**Calculated band gap and maximum zone-centre phonon frequency without LO shift for crystals that contain oxygen**

LDA calculations in the unnamed code supply the band gap and maximum zone-centre phonon frequency without LO shift for the 11 crystals that contain oxygen of this table.

| crystal | band gap (eV) | max. phonon at Γ, no LO shift (cm⁻¹) |
|---|---|---|
| MoTeO6 (P4/mbm) | 0.35 | 997 |
| TiAl2BiO6 (P4/mmm) | 0.00 | 956 |
| In2O (Pn-3m) | 0.00 | 334 |
| ScTaO4 (Pc) | 3.00 | 806 |
| Ba2IrO4 (I4/mmm) | 0.00 | 628 |
| WSb2O6 (Aea2) | 1.13 | 1010 |
| LaAlO3 (cubic perovskite) | 3.51 | 691 |
| SnO2 (rutile) | 1.16 | 755 |
| CeO2 (rutile) | 2.21 | 654 |
| La2RuSbO6 (Fm-3m) | 0.00 | 692 |
| GaAgO2 (P3m1) | 0.00 | 745 |

The maximum zone-centre phonon frequency without LO shift hardly separates LaAlO3 from La2RuSbO6 (691 cm⁻¹ against 692 cm⁻¹), while the band gap does (3.51 eV against 0.00 eV). Across these crystals, the maximum zone-centre phonon frequency without LO shift gives no clear guide to the band gap.